Young's moduli for crystals that contain nickel: calculated values

Here we have 8 crystals that contain nickel. Their Young's moduli were computed with r2SCAN, using the unnamed code. The mean atomic mass in the table is not a calculated result: it follows directly from the chemical formula.

```json
[
  {"crystal": "Sr2TiTaNi2As4 (C222)", "mean atomic mass (u)": 82.11, "Young's modulus (GPa)": 76.1},
  {"crystal": "Ni2AuSn (Heusler)", "mean atomic mass (u)": 108.27, "Young's modulus (GPa)": 83.0},
  {"crystal": "NiSiGe (P4/mmm)", "mean atomic mass (u)": 53.14, "Young's modulus (GPa)": 116.5},
  {"crystal": "Hf2Ni3S2 (R-3m)", "mean atomic mass (u)": 85.31, "Young's modulus (GPa)": 163.9},
  {"crystal": "FeNiPd2 (P4/mmm)", "mean atomic mass (u)": 81.84, "Young's modulus (GPa)": 209.3},
  {"crystal": "NbAl5Ni2 (I4/mmm)", "mean atomic mass (u)": 43.15, "Young's modulus (GPa)": 239.6},
  {"crystal": "GaNi5P (P4/mmm)", "mean atomic mass (u)": 56.31, "Young's modulus (GPa)": 257.8},
  {"crystal": "Al4Ni3Ru (P4/mmm)", "mean atomic mass (u)": 48.13, "Young's modulus (GPa)": 260.8}
]
```

There is a clear tendency in the table for a higher Young's modulus to come with a lower mean atomic mass. The tendency does not hold for FeNiPd2 compared with NiSiGe. Although the Young's modulus of FeNiPd2 is higher, at 209.3 GPa against 116.5 GPa, its mean atomic mass of 81.84 u is higher than the 53.14 u of NiSiGe. At one end of the Young's modulus range we find Al4Ni3Ru with 260.8 GPa, and at the other end Sr2TiTaNi2As4 with 76.1 GPa.